**Table of minimum direct gap, density and volume per atom for crystals that contain antimony**

The following table gives calculated values of minimum direct gap, density and volume per atom for 11 crystals that contain antimony. All calculations used PW91 and were run in GPAW.

```
crystal       structure  minimum direct gap (eV)  density (g/cm³)  volume per atom (Å³)
AlSb        zinc blende                      1.3            4.125                29.936
GaAlSb2           P-4m2                      0.4            4.721                29.919
AlSb           wurtzite                      1.0            4.127                29.923
Al3SbAs2          I-4m2                      1.1            3.820                25.545
AlGaSbAs            R3m                      0.3            4.573                26.632
AlGaSbP             R3m                      0.3            4.122                25.122
AlGaSbP            Pmm2                      0.4            4.116                25.157
InAlSb2             R3m                      0.2            4.878                32.790
Al2InSb2As        I-4m2                      0.3            4.582                29.431
Al4SbAs3          P-43m                      0.8            3.769                25.027
Al2GaSb2As        I-4m2                      0.4            4.430                27.621
```

As a rule, though not without exception, a crystal with a higher density also has a larger volume per atom. The trend does not hold for every pair. AlGaSbAs has the higher density (4.573 g/cm³ against 4.125 g/cm³), yet its volume per atom is smaller than that of AlSb (zinc blende) (26.632 Å³ against 29.936 Å³). Density follows from two quantities: the mean atomic mass in u and the volume per atom in Å³. Their ratio, times 1.6605, is the density in g/cm³. Reading down the volume per atom column, the largest value is that of InAlSb2, 32.790 Å³, and the smallest value is that of Al4SbAs3, 25.027 Å³.